The maximum atomic spin moment, degree of spin polarisation near the Fermi level and Fermi velocity shown below were not measured but calculated, with PBE in Elk, for 11 crystals of the CsCl type. For these calculations we started from crystal structures that had been relaxed with PBEsol. The mean atomic mass is listed only for comparison, since it can be found from the formula without any calculation.

```json
[
  {"crystal": "FePd", "max. spin moment of an atom (μB)": 3.089, "degree of spin polarisation (%)": 83, "mean Fermi velocity (×10⁵ m/s)": 2.896, "mean atomic mass (u)": 81.1},
  {"crystal": "CoPt", "max. spin moment of an atom (μB)": 1.926, "degree of spin polarisation (%)": 83, "mean Fermi velocity (×10⁵ m/s)": 2.424, "mean atomic mass (u)": 127.0},
  {"crystal": "FeNi", "max. spin moment of an atom (μB)": 2.719, "degree of spin polarisation (%)": 82, "mean Fermi velocity (×10⁵ m/s)": 2.472, "mean atomic mass (u)": 57.3},
  {"crystal": "AlFe", "max. spin moment of an atom (μB)": 0.737, "degree of spin polarisation (%)": 74, "mean Fermi velocity (×10⁵ m/s)": 3.189, "mean atomic mass (u)": 41.4},
  {"crystal": "CoAg", "max. spin moment of an atom (μB)": 1.690, "degree of spin polarisation (%)": 74, "mean Fermi velocity (×10⁵ m/s)": 3.048, "mean atomic mass (u)": 83.4},
  {"crystal": "CaMn", "max. spin moment of an atom (μB)": 3.734, "degree of spin polarisation (%)": 49, "mean Fermi velocity (×10⁵ m/s)": 2.877, "mean atomic mass (u)": 47.5},
  {"crystal": "MnAu", "max. spin moment of an atom (μB)": 3.788, "degree of spin polarisation (%)": 49, "mean Fermi velocity (×10⁵ m/s)": 6.212, "mean atomic mass (u)": 126.0},
  {"crystal": "BeCo", "max. spin moment of an atom (μB)": 0.358, "degree of spin polarisation (%)": 48, "mean Fermi velocity (×10⁵ m/s)": 3.564, "mean atomic mass (u)": 34.0},
  {"crystal": "CoGe", "max. spin moment of an atom (μB)": 0.784, "degree of spin polarisation (%)": 44, "mean Fermi velocity (×10⁵ m/s)": 3.336, "mean atomic mass (u)": 65.8},
  {"crystal": "MnPd", "max. spin moment of an atom (μB)": 3.917, "degree of spin polarisation (%)": 42, "mean Fermi velocity (×10⁵ m/s)": 5.938, "mean atomic mass (u)": 80.7},
  {"crystal": "GdMn", "max. spin moment of an atom (μB)": 6.784, "degree of spin polarisation (%)": 40, "mean Fermi velocity (×10⁵ m/s)": 3.336, "mean atomic mass (u)": 106.1}
]
```

FePd and CaMn are close in Fermi velocity, at 2.896 ×10⁵ m/s and 2.877 ×10⁵ m/s, but they differ clearly in degree of spin polarisation near the Fermi level, which is 83 % for FePd and 49 % for CaMn. There is a clear inverse trend between the Fermi velocity and the degree of spin polarisation near the Fermi level. On the whole, the crystals with a higher Fermi velocity show a lower degree of spin polarisation near the Fermi level. We should not expect the rule to hold for every pair. For MnAu and GdMn, the Fermi velocity values are 6.212 ×10⁵ m/s and 3.336 ×10⁵ m/s, so MnAu has the higher one, but the degree of spin polarisation near the Fermi level values are 49 % and 40 %, and the degree of spin polarisation near the Fermi level of MnAu is higher. Likewise, AlFe and CaMn do not follow the pattern. With 3.189 ×10⁵ m/s, AlFe has the higher Fermi velocity, compared with 2.877 ×10⁵ m/s for CaMn, and yet the degree of spin polarisation near the Fermi level of AlFe, which is 74 %, is higher than that of CaMn, which is 49 %. Among the crystals listed, 3 contain iron. Their degree of spin polarisation near the Fermi level averages 80 %, compared with 54 % for the others.